We used VASP with PBE to calculate the mean nearest-neighbour distance and formation energy of 11 crystals that contain nitrogen, and the table summarizes what came out. Unlike the other columns, the mean atomic mass comes straight from the chemical formula and was not calculated.

| crystal | mean atomic mass (u) | mean nearest-neighbour distance (Å) | formation energy (eV/atom) |
|---|---|---|---|
| AlW2N3 (P3m1) | 72.8 | 1.9272 | −0.44 |
| Si3P2N2 (Pm) | 24.9 | 1.9446 | −0.28 |
| Al3Ga3As2N4 (Cm) | 41.3 | 2.0487 | −0.44 |
| Ta5VC2N4 (Cm) | 86.3 | 2.0546 | −0.88 |
| NbCrCN (P3m1) | 42.7 | 2.1036 | −0.37 |
| Sc5Al2N7 (C2/m) | 26.9 | 2.1373 | −1.64 |
| HfRuN2 (P-6m2) | 76.9 | 2.2255 | −0.19 |
| Sn3P2N2 (Pm) | 63.7 | 2.2301 | 0.30 |
| KCuTeN2 (P-4m2) | 51.7 | 2.3645 | 0.69 |
| AlIn4Sb3N2 (R3m) | 88.0 | 2.4207 | 0.25 |
| In4SbAs2N (Pm) | 93.1 | 2.4639 | 0.01 |

Across the table, the formation energy ranges from −1.64 eV/atom for Sc5Al2N7 to 0.69 eV/atom for KCuTeN2. There is a general tendency for the mean nearest-neighbour distance to be larger where the formation energy is higher. Si3P2N2 and Sc5Al2N7 go against this tendency: with a formation energy of −0.28 eV/atom, Si3P2N2 exceeds Sc5Al2N7 (−1.64 eV/atom) in this respect, yet its mean nearest-neighbour distance, 1.9446 Å, is smaller than that of Sc5Al2N7, 2.1373 Å.